The table lists 6 crystals of space group Cmmm that contain nitrogen. For each, it gives the lattice parameter b and mean nearest-neighbour distance. The values were calculated with HSE06 in VASP 6.6.1.

\begin{tabular}{lrr}
\hline
crystal & b (Å) & mean nearest-neighbour distance (Å) \\
\hline
Sc3AlN4 & 8.8318 & 2.1745 \\
ScAlIn2N4 & 8.9310 & 2.1831 \\
Sc3GaN4 & 8.9664 & 2.1931 \\
YAlIn2N4 & 9.0260 & 2.1975 \\
Sc3InN4 & 9.1000 & 2.2441 \\
AlGaIn2N4 & 9.1122 & 2.0809 \\
\hline
\end{tabular}

The mean nearest-neighbour distance ranged from 2.0809 Å for AlGaIn2N4 to 2.2441 Å for Sc3InN4. Lattice parameter b and mean nearest-neighbour distance showed no clear relation in this table. The series Sc3AlN4 2.1745 Å, Sc3GaN4 2.1931 Å, Sc3InN4 2.2441 Å replaced one element by the next in its group. Each step raised the mean nearest-neighbour distance.